Crystals of space group P-42m: Debye temperature and lattice parameter a

We calculated the Debye temperature and lattice parameter a of 9 crystals of space group P-42m with PBEsol, using the unnamed plane-wave code, and collected the results in the table below.

| crystal | elastic Debye temperature (K) | a (Å) |
|---|---|---|
| ScAl2InN4 | 563 | 4.588 |
| Si14SnC | 555 | 5.368 |
| Si14GeSn | 529 | 5.513 |
| Sc2Ga5InN8 | 501 | 4.627 |
| YAl2InN4 | 472 | 4.676 |
| Ga4SbAs2P | 324 | 5.721 |
| FeCu3Se2S2 | 244 | 5.332 |
| ZnAl2Te4 | 223 | 5.885 |
| Al2CdTe4 | 190 | 5.949 |

For the Debye temperature, the range runs from 190 K for Al2CdTe4 up to 563 K for ScAl2InN4. The lattice parameter a and the Debye temperature mostly move in opposite directions here. A crystal with a larger lattice parameter a usually has a lower Debye temperature. One exception is Si14SnC compared with Sc2Ga5InN8: Si14SnC has the larger lattice parameter a of the two (5.368 Å against 4.627 Å), yet its Debye temperature is higher (555 K against 501 K). The same happens with Si14GeSn and YAl2InN4. The lattice parameter a of Si14GeSn, at 5.513 Å, is larger than the 4.676 Å of YAl2InN4, but the Debye temperature of Si14GeSn is higher, at 529 K against 472 K. On average, the Debye temperature is 512 K for the 3 crystals that contain indium and 344 K for all others.